# Computed mean nearest-neighbour distance and density for crystals that contain tantalum

The mean nearest-neighbour distance and density given here for 17 crystals that contain tantalum are results of PET-OMat-S+D3(BJ) calculations run in UPET. The mean atomic mass is given by the composition and needs no calculation.

| crystal | structure | mean nearest-neighbour distance (Å) | density (g/cm³) | mean atomic mass (u) |
|---|---|---|---|---|
| TaVMo2O11 | R3m | 1.78 | 4.407 | 40 |
| TaCu3SeS3 | R3m | 2.33 | 5.642 | 68 |
| TaNbAg2O6 | R3 | 2.04 | 7.904 | 59 |
| Li7TaO6 | R3 | 1.90 | 4.276 | 23 |
| TaV3O10 | P1 | 1.78 | 5.383 | 35 |
| TaNbP2 | Imm2 | 2.51 | 8.968 | 84 |
| LaTaO4 | P2/c | 2.01 | 7.717 | 64 |
| YTaO4 | P2/c | 1.98 | 7.496 | 56 |
| TaAgS3 | Pnma | 2.38 | 5.948 | 77 |
| Ta3VO10 | P1 | 1.86 | 7.661 | 54 |
| TaCu3Te4 | P-43m | 2.59 | 7.455 | 110 |
| Ta2NbAsO10 | Amm2 | 1.83 | 5.044 | 49 |
| TaAs | I4_1md | 2.60 | 12.435 | 128 |
| Ta3NbO10 | Cm | 1.94 | 6.707 | 57 |
| TaNO | P2_1/c | 2.03 | 10.918 | 70 |
| TaIrS4 | Pmn2_1 | 2.39 | 7.445 | 84 |
| TaNbSb2O10 | Pm | 1.93 | 5.748 | 48 |

The values of density span from 12.435 g/cm³ for TaAs down to 4.276 g/cm³ for Li7TaO6. Most crystals with a higher mean atomic mass also show a higher density. TaCu3SeS3 and Ta3VO10 are one exception to this tendency: TaCu3SeS3 has the higher mean atomic mass (68 u against 54 u), yet its density is lower (5.642 g/cm³ against 7.661 g/cm³). One might expect TaCu3SeS3 to be denser, because its atoms are heavier. They also take up more room, however. The volume per atom is 20.115 Å³ for TaCu3SeS3 and 11.671 Å³ for Ta3VO10. With density given by mass over volume per atom, this makes TaCu3SeS3 the less dense of the two. The tendency likewise fails for TaIrS4 and TaNbAg2O6. With 84 u, TaIrS4 exceeds TaNbAg2O6 (59 u) in mean atomic mass, yet the density of TaIrS4 (7.445 g/cm³) is lower than that of TaNbAg2O6 (7.904 g/cm³). The lower density of TaIrS4 does not come from lighter atoms, since its atoms are the heavier ones. It comes from the room they take up. The volume per atom is 18.639 Å³ for TaIrS4 and 12.303 Å³ for TaNbAg2O6. Since density is mass over volume per atom, this settles the comparison.